### Table of work function and density of states near the Fermi level for films that contain ruthenium

Listed below are 11 films that contain ruthenium and their work function and density of states near the Fermi level, each computed in SIESTA 5.4.2 with LDA. These calculations start from structures relaxed with a different method, PBEsol.

```
crystal         crystal structure                    film  work function (eV)  DOS within 0.2 eV of the Fermi level (states/eV per atom)
CoRuSiGe(001)                P2_1                   4.7 Å               4.881                                                        1.0
Ru3W(0001)               P6_3/mmc                   4.3 Å               4.904                                                        1.1
Ti4NbRu5(101)                P4/m                   5.6 Å               3.650                                                        0.9
NiCu3Ru(110)                 I4mm                   3.6 Å               4.940                                                        1.3
CoRu3(001)                   C2/m                   4.6 Å               5.007                                                        1.5
IrRu(11-20)                  R-3m                   4.0 Å               4.689                                                        1.1
IrRuSi4(11-20)               R-3m                   7.7 Å               4.931                                                        0.5
CoRu(001)                    Cmcm                  11.7 Å               5.183                                                        1.5
Al2CuRu(110)               P4/mmm                   8.6 Å               4.878                                                        0.4
RhRu(0001)                      –  9 Å, Rh at the surface               5.355                                                        1.2
CoNiRu(010)                  Imm2                   7.1 Å               5.120                                                        1.8
```

A broad positive relation between density of states near the Fermi level and work function is observed: a higher density of states near the Fermi level mostly goes with a larger work function. A counterexample is IrRu(11-20), whose density of states near the Fermi level (1.1 states/eV per atom) is higher than that of IrRuSi4(11-20) (0.5 states/eV per atom) but whose work function (4.689 eV) is smaller than the value for IrRuSi4(11-20) (4.931 eV).

For the subset of 4 crystals that contain cobalt, the average density of states near the Fermi level amounts to 1.4 states/eV per atom, whereas the other crystals average 0.9 states/eV per atom. Of the crystals listed, CoNiRu(010) has the highest density of states near the Fermi level, 1.8 states/eV per atom, and Al2CuRu(110) has the lowest density of states near the Fermi level, 0.4 states/eV per atom.